Below are the calculated lattice parameter c, elastic constant C44 and minimum direct gap of 6 crystals of space group R3c that contain oxygen. All values come from PBE calculations in Quantum ESPRESSO.

| crystal | c (Å) | C44 (GPa) | minimum direct gap (eV) |
|---|---|---|---|
| MgSiO3 | 12.5675 | 124 | 5.171 |
| ScAlO3 | 13.3495 | 96 | 4.814 |
| LiNbO3 | 14.0142 | 47 | 3.566 |
| NaNbO3 | 13.8976 | 33 | 2.865 |
| ScInO3 | 14.6112 | 67 | 2.712 |
| AlInO3 | 13.4974 | 84 | 2.314 |

In general, the lattice parameter c is smaller where the elastic constant C44 is higher. The tendency fails for ScInO3 and NaNbO3. Although ScInO3 has the higher elastic constant C44, 67 GPa against 33 GPa, its lattice parameter c of 14.6112 Å is larger than the 13.8976 Å of NaNbO3. Among these crystals, the elastic constant C44 is highest for MgSiO3, at 124 GPa, and lowest for NaNbO3, at 33 GPa.